We calculated density, formation energy and volume per atom for 10 crystals that contain phosphorus with SevenNet-l3i5. SevenNet was used for all runs. The results are listed below.

```
crystal	density (g/cm³)	formation energy (eV/atom)	volume per atom (Å³)
Li3P (P6_3/mmc)	1.460	-0.707	14.7
Mg3Si2GeP6 (P31m)	2.418	-0.255	22.2
KInBP2HO9 (P-1)	3.263	-2.117	12.6
ZnGeP2 (I-42d)	4.045	-0.217	20.5
AlInAsP (I2_12_12_1)	4.117	-0.412	25.0
GaIn2P3 (P3m1)	4.417	-0.263	24.6
ScInP2 (P4/mmm)	4.557	-0.706	20.2
AlGa4As4P (I-4m2)	4.577	-0.394	23.1
In4PClO4 (C2/m)	5.326	-1.099	18.4
Y2TaPO8 (Cm)	6.031	-2.827	11.9
```

The formation energy and the volume per atom tend to increase together in this table. ZnGeP2 and AlInAsP go against this tendency. ZnGeP2 has the higher formation energy of the two (-0.217 eV/atom against -0.412 eV/atom). Yet its volume per atom is smaller: 20.5 Å³ against 25.0 Å³.

AlInAsP has the largest volume per atom in the table, at 25.0 Å³. Y2TaPO8 has the smallest, at 11.9 Å³. Compare Li3P (formation energy -0.707 eV/atom, volume per atom 14.7 Å³) with ScInP2 (formation energy -0.706 eV/atom, volume per atom 20.2 Å³). The formation energies are close, the volumes per atom clearly differ. The mean volume per atom is 14.3 Å³ for crystals that contain oxygen, of which there are 3. For the rest it is 21.5 Å³.